Computed change in volume per atom and distance to the site's neighbours of point defects in crystals that contain arsenic

For 17 point defects in crystals that contain arsenic, the table reports the change in volume per atom and distance to the site's neighbours. These are calculated values: GPAW was used with PBE throughout.

```
crystal       crystal structure                                          defect  change in volume (%)  mean distance to neighbours (Å)
Ga3InAs4                    R3m                      Si-doped, cell of 32 atoms                  0.35                           2.4676
ZnGeAs2                   I-42d                      Cd-doped, cell of 32 atoms                  1.43                           2.6128
BeSnAs2                     R3m                      In-doped, cell of 28 atoms                 −0.15                           2.6334
AlGa7As8                     Cm                                        12.5% Ge                  0.42                           2.4757
Cu3AsS4                  Pmn2_1                       P-doped, cell of 32 atoms                 −1.40                           2.1271
AlGa2As3                   Imm2                      Zn-doped, cell of 30 atoms                 −0.28                           2.4688
GaIn3As4                  P-43m                      Sn-doped, cell of 32 atoms                  2.09                           2.7074
Al2InAsP2                    Cm                                          25% Se                  3.49                           2.6528
AlGaSbAs                     Pm                                          25% Ge                  1.00                           2.6398
AlIn2As3                   P3m1                      Sn-doped, cell of 24 atoms                  3.00                           2.7369
GaAl3As4                  P-4m2                      Ni-doped, cell of 32 atoms                 −1.17                           2.3530
Ga2AsP                      R3m                      In-doped, cell of 32 atoms                  1.42                           2.5892
Al2Ga3In3As8               P3m1                      Si-doped, cell of 48 atoms                  0.03                           2.4746
GaAs                zinc blende                      Bi-doped, cell of 32 atoms                  2.32                           2.6914
NbSiAs                   P4/nmm                      Cu-doped, cell of 24 atoms                 −0.21                           2.5655
InAs                zinc blende                      Si-doped, cell of 32 atoms                 −0.30                           2.5943
BAs                       I-4m2  25% C, −0.8% biaxial strain in the (001) plane                 −1.06                           2.0809
```

There is a tendency, with some exceptions, for the change in volume per atom to be larger in crystals where the distance to the site's neighbours is larger. Compare Si-doped InAs with Si-doped Ga3InAs4. Although Si-doped InAs has the larger distance to the site's neighbours (2.5943 Å, against 2.4676 Å for Si-doped Ga3InAs4), its change in volume per atom of −0.30 % is smaller than the 0.35 % of Si-doped Ga3InAs4. Of all crystals in the table, Sn-doped AlIn2As3 has the largest distance to the site's neighbours (2.7369 Å) and BAs with 25% C the smallest (2.0809 Å).